For 9 titanium-doped crystals, the table gives change in volume per atom and density of states near the Fermi level. Everything in it was computed with PBEsol in Quantum ESPRESSO.

| crystal | crystal structure | defect | change in volume (%) | DOS within 0.4 eV of the Fermi level (states/eV per atom) |
|---|---|---|---|---|
| HfB2 | P6/mmm | Ti-doped, cell of 24 atoms | -1.56 | 0.110 |
| YSc5N6 | P-3m1 | Ti-doped, cell of 36 atoms | -1.24 | 0.072 |
| ZrN | rock salt | Ti-doped, cell of 32 atoms | -1.15 | 0.320 |
| HfTa2NbN4 | P-6m2 | Ti-doped, cell of 32 atoms | -1.05 | 0.255 |
| Sc | hcp | Ti-doped, cell of 36 atoms | -0.96 | 1.676 |
| ZrHfN2 | P-6m2 | Ti-doped, cell of 36 atoms | -0.88 | 0.256 |
| HfNbC2 | R-3m | Ti-doped, cell of 28 atoms | -0.53 | 0.288 |
| W2Mo | I4/mmm | Ti-doped, cell of 27 atoms | -0.22 | 0.524 |
| Mo | bcc | Ti-doped, cell of 32 atoms | -0.07 | 0.619 |

There is a general tendency for the change in volume per atom to be larger where the density of states near the Fermi level is higher, with some exceptions. It doesn't hold for Ti-doped ZrN and Ti-doped ZrHfN2. With 0.320 states/eV per atom against 0.256 states/eV per atom, Ti-doped ZrN has the higher density of states near the Fermi level of the two, yet its change in volume per atom (-1.15 %) is smaller than that of Ti-doped ZrHfN2 (-0.88 %).